The following entries cover 11 crystals that contain silicon. Their elastic constant C13 and density are calculated values, obtained with MACE-MPA-0 in MACE.

| crystal | C13 (GPa) | density (g/cm³) |
|---|---|---|
| NbMoSi (P3m1) | 142.6 | 7.454 |
| HfTiNb2Si4 (R3m) | 100.7 | 6.372 |
| Ni2PdSi3 (P4mm) | 114.7 | 6.862 |
| TaSi3Ge4 (P-4m2) | 60.2 | 5.174 |
| Co3Mo3SiGe2 (P-6) | 196.9 | 9.075 |
| Li2ZrSiO5 (P4/nmm) | 93.9 | 3.496 |
| YAlOs3Si (P6_3/mmc) | 154.8 | 11.942 |
| TaIr6SiGe (P-6) | 225.2 | 18.284 |
| NaCdAgSiS4 (I-4) | 36.8 | 3.458 |
| ZrWSiC (R3m) | 92.5 | 9.195 |
| TaSiC2 (R3m) | 121.1 | 7.833 |

Of the crystals listed, TaIr6SiGe has the highest elastic constant C13, at 225.2 GPa, and NaCdAgSiS4 the lowest, at 36.8 GPa. On the whole, the density is higher where the elastic constant C13 is higher. One exception is NbMoSi: its elastic constant C13 of 142.6 GPa is higher than the 92.5 GPa of ZrWSiC, but its density, 7.454 g/cm³, is lower than that of ZrWSiC, 9.195 g/cm³. Crystals that contain germanium, 3 in number, show a mean elastic constant C13 of 160.8 GPa, compared with 107.1 GPa for the rest.